### Values of minimum direct gap, mean nearest-neighbour distance and formation energy for crystals of three elements

Each row of the table is one of 10 crystals of three elements. The columns hold minimum direct gap, mean nearest-neighbour distance and formation energy, and these were computed in VASP with AM05.

| crystal | minimum direct gap (eV) | mean nearest-neighbour distance (Å) | formation energy (eV/atom) |
|---|---|---|---|
| HfSnC2 (P-4m2) | 0.9 | 2.169 | 0.3478 |
| Si5Ge6Sn (C2) | 0.5 | 2.422 | 0.0441 |
| HfSiC2 (R3m) | 1.2 | 1.962 | −0.0016 |
| Al3Sb2P (Imm2) | 0.9 | 2.479 | −0.1920 |
| Al3GaOs2 (C2) | 1.0 | 2.573 | −0.4614 |
| CaSiAs2 (I-42d) | 1.2 | 2.492 | −0.5532 |
| AlGaSe3 (Cm) | 1.0 | 2.442 | −0.6002 |
| TiPdGe (half-Heusler) | 1.5 | 2.546 | −0.6429 |
| ThNiSn (half-Heusler) | 0.3 | 2.812 | −0.6965 |
| ScAuGe (half-Heusler) | 0.9 | 2.683 | −0.7282 |

On the whole, a larger mean nearest-neighbour distance goes with a lower formation energy in this table. A few crystals may not follow this. Not every pair fits. Compare Al3GaOs2 (mean nearest-neighbour distance 2.573 Å, formation energy −0.4614 eV/atom) with AlGaSe3 (mean nearest-neighbour distance 2.442 Å, formation energy −0.6002 eV/atom). The mean nearest-neighbour distance is larger for Al3GaOs2, and yet the formation energy is higher. For the formation energy, the two ends of the range are HfSnC2 and ScAuGe. HfSnC2 sits at the top with 0.3478 eV/atom, and ScAuGe sits at the bottom with −0.7282 eV/atom. For the formation energy, a mean of −0.1015 eV/atom holds for the 3 crystals that contain tin, and a mean of −0.4542 eV/atom for the others. Although Si5Ge6Sn and AlGaSe3 agree closely in mean nearest-neighbour distance (2.422 Å against 2.442 Å), they differ clearly in formation energy. The values are 0.0441 eV/atom and −0.6002 eV/atom.